### Shear modulus and transverse speed of sound of crystals of space group Cmc2_1

We calculated the shear modulus and transverse speed of sound of 6 crystals of space group Cmc2_1. The method was PBE. The calculations ran in Quantum ESPRESSO 7.5. The mean atomic mass comes from the formula alone. No calculation was needed for it.

| crystal | mean atomic mass (u) | shear modulus (GPa) | transverse speed of sound (km/s) |
|---|---|---|---|
| CdPb2As2 | 135 | 13 | 1.284 |
| GaIn2P3 | 65 | 36 | 2.850 |
| Si2As2O | 44 | 29 | 2.869 |
| Ti2N2O | 28 | 30 | 3.260 |
| Ge2N2O | 38 | 60 | 3.684 |
| Si2N2O | 20 | 94 | 5.857 |

The highest transverse speed of sound in the table belongs to Si2N2O, at 5.857 km/s. The lowest belongs to CdPb2As2, at 1.284 km/s. Compare the mean atomic mass with the transverse speed of sound. Where the mean atomic mass is higher, the transverse speed of sound tends to be lower. Compare Ge2N2O with Ti2N2O. Ge2N2O has a mean atomic mass of 38 u, Ti2N2O one of 28 u. Still, Ge2N2O has a higher transverse speed of sound, with 3.684 km/s against 3.260 km/s.